For 7 selenium vacancies in crystals that contain sulfur, the table gives the gap between filled and empty levels, defect formation energy and maximum shift of a host atom as obtained from r2SCAN+D3(BJ)-ATM calculations carried out with the unnamed code.

| crystal | crystal structure | defect | gap between filled and empty levels (eV) | defect formation energy (eV) | max. shift of a host atom (Å) |
|---|---|---|---|---|---|
| Hf5Se9S | P3m1 | Se vacancy (site 3 of 9), cell of 44 atoms | 0.0 | 4.1 | 0.35 |
| Mo2SeS3 | Pm | Se vacancy, cell of 35 atoms | 0.5 | 2.7 | 0.12 |
| WSeS | – | Se vacancy, sheet, cell of 35 atoms | 1.3 | 2.6 | 0.15 |
| GaInSeS | P3m1 | Se vacancy (next to 3 Ga), cell of 31 atoms | 0.3 | 3.3 | 0.13 |
| Ga8Se5S3 | P3m1 | Se vacancy (site 5 of 5), cell of 47 atoms | 0.8 | 3.0 | 0.35 |
| Hf2SeS3 | P3m1 | Se vacancy, cell of 23 atoms | 0.1 | 4.0 | 0.03 |
| Ga3InSeS3 | P3m1 | Se vacancy, cell of 31 atoms | 0.5 | 3.0 | 0.19 |

The gap between filled and empty levels and the defect formation energy run roughly against each other: a larger gap between filled and empty levels usually comes with a lower defect formation energy. The trend does not hold for the Se vacancy in Ga8Se5S3 and the Se vacancy in Mo2SeS3. With 0.8 eV, the Se vacancy in Ga8Se5S3 has the larger gap between filled and empty levels (against 0.5 eV for the Se vacancy in Mo2SeS3), but its defect formation energy is higher: 3.0 eV against 2.7 eV. The largest gap between filled and empty levels in the table belongs to the Se vacancy in WSeS (1.3 eV), the smallest to the Se vacancy in Hf5Se9S (0.0 eV). Each defect is neutral, and its energy is given for atoms exchanged with the pure elements.